Below are the density and lattice thermal conductivity at 300 K of 16 crystals of space group P3m1. They come from PET-OMat-S+D3(BJ) calculations in UPET 0.3.1. Mean atomic masses are taken from the formula alone.

\begin{tabular}{lrrr}
\hline
crystal & mean atomic mass (u) & density (g/cm³) & lattice thermal conductivity at 300 K (W/(m K)) \\
\hline
AlBPN & 21 & 3.028 & 187 \\
Ga5InN6 & 46 & 6.218 & 85 \\
ScAlN2 & 25 & 3.374 & 69 \\
Al3As2P & 44 & 3.309 & 50 \\
ScGaN2 & 36 & 4.583 & 48 \\
Al5GaP6 & 33 & 2.669 & 47 \\
Ga5InP6 & 54 & 4.263 & 40 \\
Al2GaAs3 & 58 & 4.225 & 40 \\
Al5GaSb6 & 78 & 4.449 & 27 \\
Zn2BeS3 & 39 & 3.712 & 22 \\
Al2InAs3 & 66 & 4.431 & 19 \\
Zn2CdO3 & 49 & 5.973 & 10 \\
GaInBP3 & 48 & 4.251 & 9 \\
ScCuS2 & 43 & 4.079 & 5 \\
Zn2CdTe3 & 104 & 5.723 & 3 \\
Cd3TeS2 & 88 & 5.202 & 2 \\
\hline
\end{tabular}

A trend links the two properties. When the lattice thermal conductivity at 300 K is higher, the mean atomic mass is usually lower. Al2GaAs3 and ScCuS2 go against this trend. The lattice thermal conductivity at 300 K of Al2GaAs3 is higher (40 W/(m K) against 5 W/(m K)). Yet its mean atomic mass is higher: 58 u against 43 u. On average, the lattice thermal conductivity at 300 K is 97 W/(m K) for the 4 crystals that contain nitrogen. For the rest, it is 23 W/(m K). For lattice thermal conductivity at 300 K, AlBPN stands at the top with 187 W/(m K). Cd3TeS2 stands at the bottom with 2 W/(m K).